Computed lattice parameter a and density, crystals of space group Fm-3m that contain arsenic

Calculations with MACE-MPA-0 in MACE 0.3.16 gave the lattice parameter a and density of the 7 crystals of space group Fm-3m that contain arsenic in this table.

| crystal | a (Å) | density (g/cm³) |
|---|---|---|
| NaAsF6 | 8.228 | 2.5 |
| ScPb2AsO6 | 7.975 | 8.3 |
| Ba2TaAsO6 | 8.378 | 7.1 |
| Ba2BiAsO6 | 8.448 | 7.2 |
| K2TaAsO6 | 7.799 | 6.0 |
| Ca6Sb2AsN | 10.290 | 3.5 |
| Na3As | 7.123 | 2.6 |

The largest lattice parameter a belongs to Ca6Sb2AsN, at 10.290 Å, and the smallest lattice parameter a to Na3As, at 7.123 Å. In this table, density and lattice parameter a show no clear relation.